### Comparing band gaps among crystals that contain fluorine

The table summarizes LDA results from Quantum ESPRESSO for the band gaps of 9 crystals that contain fluorine. We used crystal structures relaxed earlier with rev-vdW-DF2. Only the mean atomic mass is not computed here. It is fixed by the formula of each crystal.

```
crystal          mean atomic mass (u)  band gap (eV)
KScH2F2 (R3m)                   20.68           3.16
TlF (Pbcm)                     111.69           2.77
SnPbI2F2 (P4mm)                102.95           1.47
GePbI2F2 (R-3m)                 95.27           1.34
PtAsF (P3m1)                    96.33           0.40
Cu2OF2 (C2/m)                   36.22           0.00
MoBiF (P-6m2)                  107.98           0.00
Co2NF (R3m)                     37.72           0.00
ScAuH2F2 (R3m)                  46.99           0.00
```

No obvious connection between the band gap and the mean atomic mass emerges from these values.

Whether each of these crystals can be made is not something calculations like these reveal. Some of them exist only on paper.